### Exercise: outward shift of the neighbours, maximum shift of a host atom and defect formation energy for point defects in crystals that contain silicon

This exercise uses 12 point defects in crystals that contain silicon. Their outward shift of the neighbours, maximum shift of a host atom and defect formation energy come from calculations with PET-OMat-S in UPET 0.3.1.

```
crystal     crystal structure                                                               defect  mean outward shift of neighbours (Å)  max. shift of a host atom (Å)  defect formation energy (eV)
ZrCo2Si2                 Fmmm  Co vacancy, −1% biaxial strain in the (110) plane, cell of 24 atoms                                 -0.27                           0.27                         1.252
Pt2SiGe                    Pm                    Ge-on-Si antisite (site 4 of 4), cell of 32 atoms                                  0.06                           0.10                         0.409
AlSi2O6                  C222                                         Al vacancy, cell of 35 atoms                                  0.05                           0.41                        13.271
Ni4Si3Ge                   Pm                 Si vacancy (next to 6 Ni and 2 Si), cell of 31 atoms                                  0.04                           0.14                         1.691
Hf2TiNiSi8                 Pm                 Si vacancy (next to 2 Ni and 2 Si), cell of 23 atoms                                 -0.18                           0.50                         0.644
SiGe11                     Cm                  Si-on-Ge antisite (site 11 of 11), cell of 24 atoms                                 -0.04                           0.05                         0.070
SiGe5                      R3                           Si vacancy (site 2 of 2), cell of 23 atoms                                 -0.22                           0.31                         2.393
CoNi3Si8                 R-3m                           Si vacancy (site 2 of 4), cell of 35 atoms                                  0.02                           0.06                         1.186
ScTaRu2Si2             Pmn2_1                    Ta-on-Ru antisite (site 1 of 2), cell of 24 atoms                                  0.14                           0.21                         1.583
Si2Sn                    P3m1                    Si-on-Sn antisite (site 2 of 4), cell of 36 atoms                                 -0.18                           0.18                        -0.452
Si5Ge3                   Amm2                 Ge vacancy (next to 1 Ge and 3 Si), cell of 31 atoms                                 -0.28                           0.59                         3.212
Mn3Si                   Fm-3m                                  Mn-on-Si antisite, cell of 32 atoms                                 -0.01                           0.01                         0.309
```

There is a trend. A larger maximum shift of a host atom tends to go with a higher defect formation energy. The trend has exceptions. One is the Si vacancy in Hf2TiNiSi8. Its maximum shift of a host atom is 0.50 Å, above the 0.14 Å of the Si vacancy in Ni4Si3Ge. But its defect formation energy, 0.644 eV, is lower than the 1.691 eV of the Si vacancy in Ni4Si3Ge. The defect formation energy ranges from -0.452 eV for the Si-on-Sn antisite in Si2Sn to 13.271 eV for the Al vacancy in AlSi2O6. The energies below are for neutral defects, with atoms exchanged with the pure elements.